Computed distance to the site's neighbours and change in volume per atom: point defects in crystals that contain arsenic

Below are distance to the site's neighbours and change in volume per atom of 12 point defects in crystals that contain arsenic. All values were calculated with PBEsol in VASP.

```
crystal	crystal structure	defect	mean distance to neighbours (Å)	change in volume (%)
Al4AsP3	I-42m	C-doped, −0.5% biaxial strain in the (001) plane, cell of 32 atoms	2.01	-2.622
AlInAs2	R3m	12.5% Cd	2.59	-0.435
LaRhAs	I4_1md	25% Si	2.32	-0.292
AlGaInAs3	Pmm2	Hg-doped, cell of 24 atoms	2.61	-0.205
AlGa5As4P2	Pm	25% Ge	2.44	0.223
Ga2In2SbAs3	R3m	Sn-doped, cell of 32 atoms	2.65	0.865
Al2AsP	Cm	11.1% Te, −3.6% biaxial strain in the (11-20) plane	2.63	1.020
AlInAsP	Pmm2	12.5% Pb	2.72	1.355
GaIn3SbAs3	Pmm2	8.33% Te, +1% biaxial strain in the (001) plane	2.83	1.421
Al2Ga2AsP3	Pm	25% Pb, +3.6% biaxial strain in the (100) plane	2.66	1.453
MgSnAs2	I-42d	Sb-doped, cell of 32 atoms	2.74	2.224
Li2Mg3As2Se	P4/mmm	16.7% Sb	2.82	3.670
```

The largest change in volume per atom belongs to Li2Mg3As2Se with 16.7% Sb (3.670 %), the smallest to C-doped Al4AsP3 (-2.622 %). A larger change in volume per atom is mostly found in crystals whose distance to the site's neighbours is larger. Compare GaIn3SbAs3 with 8.33% Te and Sb-doped MgSnAs2: the distance to the site's neighbours is larger for GaIn3SbAs3 with 8.33% Te (2.83 Å, against 2.74 Å), but the change in volume per atom is smaller (1.421 %, against 2.224 %). 7 crystals here contain aluminium. Their change in volume per atom averages 0.113 %, against 1.578 % for the others.